The table below lists the electron affinity, minimum direct gap and surface energy of 10 films with (11-20) faces that contain arsenic, as calculated with r2SCAN in VASP.

| crystal | crystal structure | film | electron affinity (eV) | minimum direct gap (eV) | surface energy (J/m²) |
|---|---|---|---|---|---|
| Al3InBAs5(11-20) | R3m | 3.9 Å | 3.73 | 1.93 | 0.467 |
| Al5As3P2(11-20) | R3m | 4.0 Å | 3.63 | 2.52 | 0.729 |
| Al4SbAsP2(11-20) | R3m | 6.1 Å | 5.00 | 0.33 | 0.838 |
| Al3GaBiAs3(11-20) | R3m | 8.3 Å | 3.98 | 1.39 | 0.594 |
| B5SbAs4(11-20) | R3m | 6.9 Å | 4.68 | 0.97 | 1.370 |
| Al2In3As3P2(11-20) | R3m | 4.1 Å | 3.56 | 2.30 | 0.579 |
| B5Sb2AsP2(11-20) | R3m | 6.9 Å | 4.70 | 0.79 | 1.236 |
| Ga5Sb2As2P(11-20) | R3m | 4.1 Å | 3.75 | 1.83 | 0.467 |
| In5Sb3As2(11-20) | R3m | 4.5 Å | 3.65 | 1.71 | 0.376 |
| GaAs(11-20) | wurtzite | 6.1 Å | 4.43 | 1.63 | 0.672 |

As a rule, those crystals whose electron affinity is larger also have a surface energy that is higher. Not every pair follows the trend. Ga5Sb2As2P(11-20), whose electron affinity is larger than that of Al5As3P2(11-20) (3.75 eV versus 3.63 eV), has a surface energy of 0.467 J/m², which is lower than the 0.729 J/m² found for Al5As3P2(11-20).

The same irregularity appears in the comparison of Al4SbAsP2(11-20) with B5SbAs4(11-20), where Al4SbAsP2(11-20) combines the larger electron affinity (5.00 eV, against 4.68 eV) with a surface energy that is lower (0.838 J/m², against 1.370 J/m²). The extremes of the surface energy in this set are B5SbAs4(11-20), at 1.370 J/m², and In5Sb3As2(11-20), at 0.376 J/m², the former being the highest and the latter the lowest. Those 3 crystals in the table that contain boron average 1.024 J/m² in surface energy, while the others average 0.608 J/m².